The formation energy and volume per atom given here for 9 crystals of four elements are computed values. They come from PBEsol calculations carried out with VASP. The column for mean atomic mass needs no calculation. The formula of each crystal determines it.

```
crystal              formation energy (eV/atom)  volume per atom (Å³)  mean atomic mass (u)
Na3AuH4O4 (Cm)                            -1.06                10.205                    28
In2Cd3SnO8 (Cm)                           -1.36                14.269                    58
AlIn2BP4 (Cm)                             -0.10                20.287                    49
Zr3Co3SiGe2 (P-62m)                       -0.79                14.777                    69
Hg2Ge2N3Cl3 (R3)                           0.00                17.042                    69
NiAgPt2Si4 (Pm)                           -0.42                14.523                    84
Sc4Cu3AgO8 (R-3m)                         -2.40                12.860                    38
HfTiSi2C4 (P3m1)                          -0.05                12.245                    41
CaLa2ZrO6 (P2_1/c)                        -3.42                14.276                    51
```

Crystals with a larger volume per atom tend to have a higher mean atomic mass. The trend is not strict. An example against the trend is AlIn2BP4. Its volume per atom of 20.287 Å³ exceeds the 14.523 Å³ of NiAgPt2Si4. Its mean atomic mass of 49 u is nonetheless lower than that of NiAgPt2Si4, which is 84 u.